Maximum shift of a host atom, defect formation energy and density of states near the Fermi level across point defects in crystals that contain aluminium

Here we have 7 point defects in crystals that contain aluminium, and for each one the table lists the maximum shift of a host atom, defect formation energy and density of states near the Fermi level, all calculated with PBE in VASP.

| crystal | crystal structure | defect | max. shift of a host atom (Å) | defect formation energy (eV) | DOS within 0.4 eV of the Fermi level (states/eV per atom) |
|---|---|---|---|---|---|
| ZrTiAl2Sb2 | F222 | Ti vacancy, cell of 35 atoms | 0.11 | 2.3 | 0.5 |
| AlMo6Si | Pm-3 | Mo-on-Al antisite, cell of 32 atoms | 0.02 | 2.1 | 0.6 |
| BeAl2Ni3 | Cmmm | Be-on-Ni antisite (12-fold site), cell of 24 atoms | 0.09 | 1.1 | 0.4 |
| LaMgAlAu | F-43m | La-on-Al antisite, cell of 32 atoms | 0.18 | 1.1 | 0.5 |
| SrAl2Si2 | P-3m1 | N interstitial, cell of 46 atoms | 0.29 | −0.1 | 0.2 |
| TaNb2AlW4 | P4/mmm | Ta-on-W antisite, cell of 32 atoms | 0.05 | −0.2 | 0.9 |
| Ti4AlGaC2 | P-6m2 | N interstitial, cell of 33 atoms | 0.17 | −1.0 | 0.4 |

Nothing in the table has a maximum shift of a host atom above that of the N interstitial in SrAl2Si2, 0.29 Å, or below that of the Mo-on-Al antisite in AlMo6Si, 0.02 Å. Most of the time, the crystal with the larger maximum shift of a host atom is the one with the lower density of states near the Fermi level. Not every pair fits. With 0.18 Å, the La-on-Al antisite in LaMgAlAu has a larger maximum shift of a host atom than the Be-on-Ni antisite in BeAl2Ni3 (0.09 Å), and still its density of states near the Fermi level of 0.5 states/eV per atom is higher than that of the Be-on-Ni antisite in BeAl2Ni3, 0.4 states/eV per atom.